Crystals of space group Pmmm: calculated densities

Calculations with MACE at the MACE-MPA-0 level supply the densities of the 11 crystals of space group Pmmm assembled in the table. The column of mean atomic masses derives from the formulas and not from the calculations.

| crystal | density (g/cm³) | mean atomic mass (u) |
|---|---|---|
| Ba2LaAg3O7 | 6.6 | 65.32 |
| ScVGa2 | 6.0 | 58.84 |
| ZrSi2SnO8 | 5.1 | 32.84 |
| HfTiNb2O8 | 6.2 | 45.01 |
| Fe2CoPd | 9.0 | 69.26 |
| BaSrCeSnO6 | 6.0 | 57.98 |
| Fe2Co3Ag3 | 9.2 | 76.51 |
| NaMgHBr2 | 3.2 | 41.62 |
| W3SO12 | 6.2 | 48.47 |
| ZrHfTi2O8 | 5.7 | 41.12 |
| Co2PtRuSi8 | 6.2 | 53.22 |

In most of these crystals a higher density is matched by a higher mean atomic mass, although this holds as a tendency rather than a rule. A counterexample is provided by HfTiNb2O8, whose density is higher than that of ScVGa2 (6.2 g/cm³ against 6.0 g/cm³) while its mean atomic mass is lower (45.01 u against 58.84 u). The atoms of ScVGa2 are heavier on average than those of HfTiNb2O8, yet ScVGa2 is the less dense crystal. The explanation lies in the volume per atom, which is 16.29 Å³ for ScVGa2 and only 12.07 Å³ for HfTiNb2O8. The comparison of W3SO12 with BaSrCeSnO6 also breaks the pattern: with 6.2 g/cm³ against 6.0 g/cm³, W3SO12 has the higher density of the two, while its mean atomic mass (48.47 u) is lower than that of BaSrCeSnO6 (57.98 u). Of the crystals in the table, Fe2Co3Ag3 has the highest density, at 9.2 g/cm³, while NaMgHBr2 has the lowest, at 3.2 g/cm³. For the 3 crystals that contain cobalt, the mean density comes to 8.1 g/cm³, and for the remaining crystals to 5.6 g/cm³.